Here are minimum optical phonon frequency and elastic constant C44 for 17 crystals that contain silver. None of these are measured. They were calculated with PBEsol in SIESTA.

```
crystal	min. optical phonon at Γ (cm⁻¹)	C44 (GPa)
NiCu2Ag (I-4m2)	147	86.0
InNiCuAg (F-43m)	143	72.3
CdAg2Au (Heusler)	113	69.1
Li2AgGe (F-43m)	158	64.0
LiAg7 (Fm-3m)	61	59.5
Li2AlAg (F-43m)	195	56.5
ZnAg3 (R-3m)	53	31.4
TiAlAg (P3m1)	51	31.1
SrAg2S2 (P-3m1)	74	28.3
LiAg2 (P-3m1)	58	21.2
Mg2AlAgSe4 (I-42m)	40	20.0
LiAgO (P4/mmm)	47	17.2
Mg2AlAgTe4 (I-42m)	36	16.9
Li4AgCl5 (I4/mmm)	32	13.5
Ag2WO4 (spinel)	52	12.3
Ag2I3 (R-3c)	32	4.5
NiCuAgBi (F-43m)	85	0.2
```

As a rule, a higher minimum optical phonon frequency comes with a higher elastic constant C44. The rule is not strict. NiCuAgBi and TiAlAg are one exception. The minimum optical phonon frequency of NiCuAgBi is higher (85 cm⁻¹ against 51 cm⁻¹). But its elastic constant C44 is lower (0.2 GPa against 31.1 GPa). Li2AlAg versus InNiCuAg is likewise an exception. Minimum optical phonon frequency: 195 cm⁻¹ for Li2AlAg, 143 cm⁻¹ for InNiCuAg. So Li2AlAg has the higher minimum optical phonon frequency. Elastic constant C44: 56.5 GPa for Li2AlAg, 72.3 GPa for InNiCuAg. So its elastic constant C44 is lower. The mean minimum optical phonon frequency is 125 cm⁻¹ for the 3 crystals that contain copper, and 72 cm⁻¹ for the others.

Keep in mind that some of these crystals exist only on paper. The calculations do not show which ones can be made.